# Mean nearest-neighbour distance, work function and surface energy in films with (110) faces

What follows is a table of 12 films with (110) faces. For each, the mean nearest-neighbour distance, work function and surface energy come from calculations with WC, carried out in SIESTA.

| crystal | crystal structure | film | mean nearest-neighbour distance (Å) | work function (eV) | surface energy (J/m²) |
|---|---|---|---|---|---|
| GeSnTe2(110) | P4/mmm | 15.3 Å | 2.952 | 4.0 | 0.3 |
| InBi(110) | zinc blende | 14.5 Å | 2.916 | 4.0 | 0.3 |
| GaBi(110) | zinc blende | 11.4 Å | 2.751 | 3.9 | 0.4 |
| CuSn4(110) | Ccce | 11.1 Å | 2.684 | 4.1 | 0.6 |
| LiPd2Sb(110) | Heusler | 6.8 Å | 2.633 | 4.1 | 1.0 |
| LuS(110) | rock salt | 11.3 Å | 2.618 | 2.6 | 1.3 |
| Al3Rh(110) | P4/mmm | 6.0 Å | 2.614 | 4.4 | 1.7 |
| ZnNi(110) | P4/mmm | 7.7 Å | 2.446 | 4.4 | 2.3 |
| FeNi(110) | P4/mmm | 7.0 Å | 2.431 | 4.3 | 3.1 |
| NiCu(110) | P4/mmm | 3.5 Å | 2.389 | 4.9 | 2.5 |
| SrLi4N2(110) | I4_1/amd | 6.7 Å | 2.007 | 2.6 | 1.6 |
| FeN(110) | zinc blende | 9.0 Å | 1.782 | 5.0 | 1.8 |

The largest mean nearest-neighbour distance belongs to GeSnTe2(110) (2.952 Å), while FeN(110) has the smallest (1.782 Å). There is a general tendency in the table for a higher surface energy to go along with a smaller mean nearest-neighbour distance. One exception is ZnNi(110). Its surface energy of 2.3 J/m² is higher than the 1.6 J/m² of SrLi4N2(110), but its mean nearest-neighbour distance, at 2.446 Å, is larger than that of SrLi4N2(110), at 2.007 Å.